# Computed Young's modulus and minimum optical phonon frequency of crystals of space group Cmm2

Below are 11 crystals of space group Cmm2. Their Young's modulus and minimum optical phonon frequency come from SevenNet-0 calculations carried out in SevenNet.

```
crystal	Young's modulus (GPa)	min. optical phonon at Γ (cm⁻¹)
ZrGeSn2O8	230	109.6
Hf2TaVO8	132	72.0
SiGeSn2O8	267	137.8
HfSiSn2O8	262	99.5
Ta2NbVO8	168	68.7
TiTaW2	85	46.0
Ti2IrRuO8	178	81.2
Si5Sn2C	81	74.3
TaVIr2O8	162	88.8
TiSiSn2O8	261	127.8
TaVRu2O8	167	96.1
```

The Young's modulus ranges from 81 GPa for Si5Sn2C to 267 GPa for SiGeSn2O8. Crystals with a higher minimum optical phonon frequency mostly have a higher Young's modulus as well. The tendency does not hold for Si5Sn2C and Ta2NbVO8. Although Si5Sn2C has the higher minimum optical phonon frequency, 74.3 cm⁻¹ compared with 68.7 cm⁻¹, its Young's modulus of 81 GPa is lower than the 168 GPa of Ta2NbVO8. A second case of this kind involves TaVRu2O8 and Ti2IrRuO8. Here TaVRu2O8 has the higher minimum optical phonon frequency (96.1 cm⁻¹ versus 81.2 cm⁻¹), and still the Young's modulus of TaVRu2O8, 167 GPa, is lower than that of Ti2IrRuO8, 178 GPa. A mean Young's modulus of 220 GPa holds for the 5 crystals that contain tin, against 149 GPa for the rest.